# Crystals of space group P-3m1 that contain palladium: calculated density and lattice parameter a

For 6 crystals of space group P-3m1 that contain palladium, the density and lattice parameter a were determined by calculation. The method was WC and the code was SIESTA.

```
crystal   density (g/cm³)  a (Å)
Na2PdC2             3.233   4.45
InPdSn2             7.888   4.51
Al3Pd2              6.083   4.22
AuPdSn2            10.505   4.20
CuPdSb2             8.574   4.19
In2Pd9Sn           11.382   5.64
```

Within this set, the density shows no evident dependence on the lattice parameter a. Comparing Al3Pd2 with AuPdSn2, the lattice parameter a is almost unchanged (4.22 Å and 4.20 Å), yet the density separates them clearly, with 6.083 g/cm³ and 10.505 g/cm³. The 3 crystals that contain tin have a mean lattice parameter a of 4.78 Å, compared with 4.29 Å for the remainder.